We report the minimum direct gap, ionisation energy and electron affinity of 9 films that contain hafnium, calculated at the PBE level with the unnamed code.

```
crystal,crystal structure,film,minimum direct gap (eV),ionisation energy (eV),electron affinity (eV)
HfPtSe2S2(110),Imm2,5.3 Å,0.3,5.54,5.27
HfSe2(001),P2_1/c,13.2 Å,1.1,5.42,4.41
HfTiO4(001),P2/c,7.7 Å,2.4,6.11,3.72
Sr2HfSnO6(100),I4/m,5.8 Å,3.0,5.34,2.51
ZrHfO4(100),P2_1,5.1 Å,3.5,7.32,3.87
KLaHf2O6(100),Imm2,11.7 Å,3.8,5.88,2.16
Zr3HfO8(010),Immm,6.9 Å,3.8,7.31,3.48
HfO2(100),P4_2/nmc,19.7 Å,3.8,5.74,1.93
HfSiO4(110),I4_1/amd,7.0 Å,4.2,7.82,3.61
```

- HfPtSe2S2(110) shows the largest electron affinity of the set (5.27 eV). At the other end lies HfO2(100), with 1.93 eV.
- On the whole, the data show an inverse tendency, with a smaller electron affinity mostly found alongside a larger minimum direct gap.
- Comparing HfSiO4(110) with Sr2HfSnO6(100) illustrates a departure from the trend. With a minimum direct gap of 4.2 eV against 3.0 eV, HfSiO4(110) might be expected to follow the pattern, yet its electron affinity of 3.61 eV is larger than the 2.51 eV found for Sr2HfSnO6(100).